14 crystals that contain manganese listed. Their minimum optical phonon frequency, shear modulus and Debye temperature were calculated with MACE-MPA-0, run in MACE 0.3.16.

```
crystal      structure  min. optical phonon at Γ (cm⁻¹)  shear modulus (GPa)  elastic Debye temperature (K)
Mn2TeSe            R3m                            40.07                 14.1                            192
Mg2Mn3AlSe8       R-3m                            64.75                 16.7                            227
MnCuAg2         P4/mmm                            92.34                 29.9                            247
Mn6TeSe5           R32                            66.30                 24.9                            253
MnNiPdPt          P2/m                            65.62                 70.9                            333
Mn5ZnIr2          Amm2                            70.25                 69.7                            343
MnFeCo2           Imm2                           108.00                 56.5                            387
TiMnAsP           P3m1                           177.18                 54.3                            409
Mn3Co5            P3m1                            53.74                 80.6                            454
Mn5Fe3Co4         Pmmm                            97.43                 85.1                            466
MnCo2B            Pnma                           111.78                 98.0                            548
MnGeO3             R3c                           138.16                 73.9                            554
Mn3B              Cmcm                           151.32                131.4                            646
VMnB2             Amm2                           189.41                173.0                            850
```

Where the Debye temperature is higher, the minimum optical phonon frequency is mostly higher as well. Compare Mn3Co5 and MnCuAg2. Mn3Co5 has the higher Debye temperature, 454 K against 247 K. But its minimum optical phonon frequency is lower, 53.74 cm⁻¹ against 92.34 cm⁻¹.

Split the table. The 3 crystals that contain boron have a mean minimum optical phonon frequency of 150.84 cm⁻¹. The remaining ones have 88.53 cm⁻¹. For minimum optical phonon frequency, VMnB2 is at the top with 189.41 cm⁻¹ and Mn2TeSe at the bottom with 40.07 cm⁻¹.